## Band gap and mean nearest-neighbour distance of selected crystals of two elements

The table lists the band gap and mean nearest-neighbour distance of 10 crystals of two elements, calculated with GFN1-xTB in tblite. The mean atomic mass column is obtained from the formula, not from the calculations.

```
crystal,structure,band gap (eV),mean nearest-neighbour distance (Å),mean atomic mass (u)
GeC4,R3m,1.36,1.63,24
SiC3,Cm,1.43,1.64,16
SiC3,Imm2,0.79,1.64,16
SiC3,C2,1.41,1.67,16
PbC11,P-6m2,0.00,1.69,28
GeC,NiAs type,0.00,2.23,42
WS2,P2_1/c,0.00,2.39,83
WS2,CdI2 type,0.00,2.44,83
SiGe,R3m,0.28,2.47,50
Ge9Sn,Cm,0.00,2.50,77
```

Averaged over the 6 crystals that contain carbon, the band gap is 0.83 eV, against 0.07 eV for the rest. The mean atomic mass tends to fall as the band gap rises. SiGe and PbC11 go against this: SiGe has the larger band gap (0.28 eV against 0.00 eV), yet its mean atomic mass is higher (50 u against 28 u).